The table lists longitudinal speed of sound, elastic constant C13 and elastic constant C11 for 12 crystals that contain iodine, all calculated at the PBEsol level with VASP 6.6.1.

```
crystal,structure,longitudinal speed of sound (km/s),C13 (GPa),C11 (GPa)
AlI,NiAs type,2.4,16.7,13
K3IBr2,P-6m2,2.8,8.9,20
CsKIBr,P4mm,2.2,4.1,20
LiI,wurtzite,2.5,12.4,22
CsGeI3,R3m,2.5,10.8,34
Na2AgI3,P-3m1,2.8,17.6,36
NaSr2AsI2,P-6m2,3.1,11.1,45
Ba2PI,R-3m,3.3,20.0,52
BaSrIN,R3m,3.7,25.1,73
Ca2PI,R-3m,4.4,20.5,76
LaSc2S4I,P4/mmm,4.7,34.2,89
Mg2PI,R-3m,4.7,21.0,109
```

Averaged over the 3 crystals that contain phosphorus, the longitudinal speed of sound is 4.1 km/s, against 3.0 km/s for the rest. Crystals with a higher elastic constant C11 mostly have a higher longitudinal speed of sound as well, though not in every case. CsGeI3 and K3IBr2 go against this: CsGeI3 has the higher elastic constant C11 (34 GPa against 20 GPa), yet its longitudinal speed of sound is lower, 2.5 km/s against 2.8 km/s.